**A survey of crystals that contain mercury by calculated elastic constant C33, longitudinal speed of sound and mean nearest-neighbour distance**

For 6 crystals that contain mercury, the elastic constant C33, longitudinal speed of sound and mean nearest-neighbour distance listed here were calculated with PBE, using GPAW 26.7.0.

| crystal | C33 (GPa) | longitudinal speed of sound (km/s) | mean nearest-neighbour distance (Å) |
|---|---|---|---|
| MgHgTeSe (R3m) | 63.54 | 3.125 | 2.679 |
| Cd2HgSeS2 (P3m1) | 81.93 | 3.529 | 2.585 |
| HgCdTe2 (P-4m2) | 45.44 | 2.851 | 2.863 |
| Cd2HgTe3 (P3m1) | 58.21 | 2.850 | 2.860 |
| CdHgSeS (P3m1) | 78.58 | 3.286 | 2.604 |
| Zn2CdHgS4 (P3m1) | 113.73 | 4.145 | 2.432 |

The mean nearest-neighbour distance ranges from 2.432 Å for Zn2CdHgS4 to 2.863 Å for HgCdTe2. Sorted by mean nearest-neighbour distance, the crystals stand in exactly the reverse of their order by elastic constant C33, without exception.